Results for crystals with the zinc-blende structure: minimum direct gap and lattice parameter a

The following table gives calculated values for 8 crystals with the zinc-blende structure: the minimum direct gap and lattice parameter a, obtained with r2SCAN+rVV10 in the unnamed code. Of the listed quantities, the mean atomic mass is the one that does not depend on the calculations, since the formula determines it.

| crystal | mean atomic mass (u) | minimum direct gap (eV) | a (Å) |
|---|---|---|---|
| ZrC | 52 | 0.723 | 5.08 |
| SnC | 65 | 0.994 | 5.04 |
| GaP | 50 | 2.415 | 5.44 |
| ScN | 29 | 2.804 | 4.86 |
| BSb | 66 | 2.908 | 5.24 |
| GeC | 42 | 3.791 | 4.56 |
| AlN | 20 | 4.837 | 4.36 |
| SiC | 20 | 5.023 | 4.35 |

Of the crystals in the table, GaP has the largest lattice parameter a (5.44 Å) and SiC has the smallest lattice parameter a (4.35 Å). There is a general trend in the table. When the mean atomic mass is higher, the lattice parameter a is in most cases larger as well. Not every pair follows the tendency. SnC has the higher mean atomic mass (65 u, compared with 50 u for GaP), yet its lattice parameter a is smaller (5.04 Å, compared with 5.44 Å).